We calculate the Young's modulus, mean nearest-neighbour distance, density and bulk modulus of 11 crystals that contain aluminium with PET-OMat-S in UPET, and the following table reports the results.

| crystal | structure | Young's modulus (GPa) | mean nearest-neighbour distance (Å) | density (g/cm³) | bulk modulus (GPa) |
|---|---|---|---|---|---|
| Cr4AlN3 | P6_3/mmc | 216 | 2.0877 | 5.72 | 199.1 |
| Y2ScAlIn4N8 | P3m1 | 124 | 2.1311 | 5.40 | 121.2 |
| Al3CuPt | P3m1 | 163 | 2.4941 | 7.16 | 122.1 |
| Al5Ga4In3As12 | P1 | 86 | 2.5021 | 4.58 | 59.2 |
| Al3GaSbAs3 | Amm2 | 88 | 2.5124 | 4.08 | 58.4 |
| Al4CoNiPt2 | Amm2 | 103 | 2.5261 | 9.52 | 164.6 |
| AlGa3Sb2As2 | Pm | 82 | 2.5361 | 4.89 | 52.5 |
| Al8Cu3Pt | C222 | 58 | 2.5630 | 5.42 | 102.1 |
| CsRbAl2Cl6 | F-43m | 23 | 2.6934 | 2.75 | 20.9 |
| Al3GaInSb5 | Pm | 63 | 2.7094 | 4.62 | 43.8 |
| Ti4Al7Rh | Pmmm | 162 | 2.7529 | 4.27 | 115.3 |

The bulk modulus and the density largely move together: where the bulk modulus is higher, the density is usually higher too. Ti4Al7Rh and AlGa3Sb2As2 depart from the trend. With a bulk modulus of 115.3 GPa, Ti4Al7Rh exceeds AlGa3Sb2As2 (52.5 GPa), yet the density of Ti4Al7Rh, 4.27 g/cm³, is lower than that of AlGa3Sb2As2, 4.89 g/cm³. Among these crystals, Al4CoNiPt2 has the highest density, 9.52 g/cm³, and CsRbAl2Cl6 the lowest, 2.75 g/cm³.